What follows is a table of 8 point defects in crystals that contain lead. The defect formation energy, outward shift of the neighbours and maximum shift of a host atom given for each were calculated in SevenNet 0.13.0 with SevenNet-0.

| crystal | crystal structure | defect | defect formation energy (eV) | mean outward shift of neighbours (Å) | max. shift of a host atom (Å) |
|---|---|---|---|---|---|
| SnPb5Te4S2 | Pm | Pb-on-Te antisite (site 3 of 4), cell of 24 atoms | 1.36 | 0.0 | 0.188 |
| PbF2 | Pnma | F vacancy (3-fold site), cell of 23 atoms | 0.52 | 0.2 | 0.315 |
| Hf4Ni4Si3Pb | P-43m | Pb-on-Ni antisite, cell of 24 atoms | 4.03 | 0.3 | 0.557 |
| PbSe | rock salt | Se-on-Pb antisite, cell of 32 atoms | 3.30 | -0.1 | 0.122 |
| Ba3HfPb2O9 | P4/mmm | O vacancy (site 4 of 4), cell of 29 atoms | 2.85 | 0.2 | 0.493 |
| BaNb2PbO6 | Fm-3m | Pb-on-Nb antisite, cell of 30 atoms | 3.18 | 0.2 | 0.811 |
| Pb6Te2Se3S | P3m1 | S vacancy, cell of 47 atoms | 1.35 | 0.1 | 0.108 |
| Ta6InPb | Pm-3 | In-on-Pb antisite, cell of 32 atoms | -0.50 | 0.0 | 0.004 |

Of all the crystals in the table, the Pb-on-Ni antisite in Hf4Ni4Si3Pb has the largest outward shift of the neighbours, 0.3 Å, and the Se-on-Pb antisite in PbSe the smallest, -0.1 Å. On the whole, the maximum shift of a host atom is larger where the outward shift of the neighbours is larger. This is a tendency, not a strict law. The S vacancy in Pb6Te2Se3S is an exception: its outward shift of the neighbours is larger than that of the Pb-on-Te antisite in SnPb5Te4S2 (0.1 Å against 0.0 Å), yet its maximum shift of a host atom is smaller, 0.108 Å against 0.188 Å.

All defects considered here are neutral. Their energies refer to exchange of atoms with the pure elements.